Calculated isotopically pure lattice thermal conductivity at 300 K, mean nearest-neighbour distance and density of crystals that contain nitrogen

The table lists the isotopically pure lattice thermal conductivity at 300 K, mean nearest-neighbour distance and density of 13 crystals that contain nitrogen, as calculated with PET-OMat-S+D3(BJ) in UPET. The mean atomic mass is included for reference and follows from the formula rather than from the calculations.

| crystal | structure | mean atomic mass (u) | lattice thermal conductivity at 300 K, single isotopes (W/(m K)) | mean nearest-neighbour distance (Å) | density (g/cm³) |
|---|---|---|---|---|---|
| InAlN2 | R-3m | 42.45 | 8 | 2.1548 | 6.762 |
| ScAlIn2N4 | R3m | 44.70 | 7 | 2.2128 | 6.620 |
| ScInN2 | R-3m | 46.95 | 10 | 2.2682 | 6.520 |
| Al2GaN3 | P-3m1 | 27.62 | 20 | 2.0401 | 5.309 |
| Sr2IN | R-3m | 79.04 | 3 | 2.8409 | 4.972 |
| GaAlN2 | R3m | 31.18 | 168 | 1.9046 | 4.722 |
| YScN2 | P-4m2 | 40.47 | 44 | 2.1579 | 4.182 |
| AlN | NiAs type | 20.49 | 52 | 2.0327 | 4.059 |
| AlGa2P2N | Cm | 40.40 | 30 | 2.0790 | 4.000 |
| Al2InP2N | Imm2 | 40.79 | 26 | 2.0954 | 3.734 |
| ScAlN2 | R3m | 24.99 | 81 | 1.9464 | 3.356 |
| AlN | R3m | 20.49 | 224 | 1.8897 | 3.264 |
| CaMg2N2 | P-3m1 | 23.34 | 17 | 2.2037 | 3.000 |

For AlN (R3m) an isotopically pure lattice thermal conductivity at 300 K of 224 W/(m K) was obtained, the highest in the set, and for Sr2IN one of 3 W/(m K), the lowest. Where the mean nearest-neighbour distance is larger, the isotopically pure lattice thermal conductivity at 300 K is mostly lower. This tendency is not followed by YScN2 and Al2GaN3. Although YScN2 has the larger mean nearest-neighbour distance (2.1579 Å, compared with 2.0401 Å for Al2GaN3), its isotopically pure lattice thermal conductivity at 300 K of 44 W/(m K) is higher than the 20 W/(m K) of Al2GaN3.

It should be kept in mind that the possibility of making all of these crystals is not shown by such calculations. Some of them exist only on paper.